Below we give the density of states near the Fermi level and net spin moment per atom for 8 crystals that contain iron, as calculated with PBE in PySCF. Before computing these values, we optimize the structures with PBEsol.

```
crystal    structure  DOS within 0.2 eV of the Fermi level (states/eV per atom)  net moment per atom (μB)
Fe2Pd          P-6m2                                                        1.1                      1.94
Fe2Pd3Pt3       P4mm                                                        0.9                      1.08
LaLuFe4        F-43m                                                        0.9                      1.29
Fe2Ni3Pt3       P4mm                                                        0.8                      1.17
Fe4Si3Pb          R3                                                        0.8                      0.54
Fe4Si3Sn          R3                                                        0.8                      0.52
TbLuFe4        F-43m                                                        0.6                      0.10
SrFeSiO2      P4/mmm                                                        0.5                      0.51
```

The net spin moment per atom ranges from 0.10 μB for TbLuFe4 to 1.94 μB for Fe2Pd. The net spin moment per atom and the density of states near the Fermi level follow a common trend: where the net spin moment per atom is larger, the density of states near the Fermi level is usually higher too. The trend does not hold for Fe2Ni3Pt3 and Fe2Pd3Pt3. Although the net spin moment per atom of Fe2Ni3Pt3 is larger (1.17 μB against 1.08 μB), its density of states near the Fermi level is lower (0.8 states/eV per atom against 0.9 states/eV per atom). We split the table into the 3 crystals that contain silicon and the others. Their mean net spin moment per atom is 0.52 μB and 1.12 μB, respectively. Although the net spin moment per atom of Fe4Si3Sn (0.52 μB) is close to that of SrFeSiO2 (0.51 μB), their density of states near the Fermi level differs clearly, at 0.8 states/eV per atom and 0.5 states/eV per atom.